# Summary of formation energy, mean nearest-neighbour distance and lattice parameter b for crystals of space group Cmmm that contain chlorine

Listed are 6 crystals of space group Cmmm that contain chlorine with their formation energy, mean nearest-neighbour distance and lattice parameter b, as calculated by PBEsol in the unnamed code.

```
crystal,formation energy (eV/atom),mean nearest-neighbour distance (Å),b (Å)
Li2NiCl4,-1.360,2.413,10.05
Li2CoCl4,-1.316,2.432,10.17
Li2FeCl4,-1.380,2.463,10.18
RbKAl2Cl8,-1.678,2.508,9.03
Li2MnCl4,-1.534,2.511,10.27
Cs2InAgBr3Cl3,-1.331,2.793,10.91
```

Crystals with a larger lattice parameter b tend to have a larger mean nearest-neighbour distance as well, though not without exceptions. The tendency does not hold for Li2CoCl4 compared with RbKAl2Cl8. With lattice parameter b values of 10.17 Å and 9.03 Å, their mean nearest-neighbour distances are 2.432 Å and 2.508 Å, so the mean nearest-neighbour distance of Li2CoCl4 is smaller. The largest lattice parameter b in the table is found for Cs2InAgBr3Cl3 (10.91 Å), the smallest for RbKAl2Cl8 (9.03 Å).